Films with (001) faces that contain molybdenum: work function, mean nearest-neighbour distance and surface energy

Each row holds one of 8 films with (001) faces that contain molybdenum, together with its work function, mean nearest-neighbour distance and surface energy. The values come from r2SCAN calculations run in the unnamed code.

| crystal | crystal structure | film | work function (eV) | mean nearest-neighbour distance (Å) | surface energy (J/m²) |
|---|---|---|---|---|---|
| Ti2Mo5(001) | C2/m | 13.9 Å | 3.8 | 2.6172 | 3.2 |
| TiMo2Si6(001) | C222 | 13.0 Å | 4.3 | 2.4994 | 2.2 |
| CoMo2S4(001) | C2/m | 10.8 Å | 5.3 | 2.2654 | 2.1 |
| Co2MoB4(001) | Immm | 18.5 Å | 5.0 | 1.9242 | 2.5 |
| WMo2Si6(001) | C222 | 13.2 Å | 4.1 | 2.5051 | 2.1 |
| W2MoSi6(001) | C2/m | 4.5 Å | 4.7 | 2.5220 | 2.6 |
| Nb2Mo3(001) | C2/m | 13.7 Å | 3.7 | 2.6649 | 3.0 |
| WMo(001) | Imma | 13.5 Å | 4.7 | 2.6820 | 3.3 |

On the whole, mean nearest-neighbour distance follows surface energy: where the surface energy is higher, the mean nearest-neighbour distance tends to be larger. For Co2MoB4(001) and WMo2Si6(001) the tendency is reversed: surface energy 2.5 J/m² against 2.1 J/m², mean nearest-neighbour distance 1.9242 Å against 2.5051 Å, so Co2MoB4(001) has the higher surface energy but the smaller mean nearest-neighbour distance. A mean surface energy of 2.3 J/m² is found for the 3 crystals that contain silicon, and one of 2.8 J/m² for all others.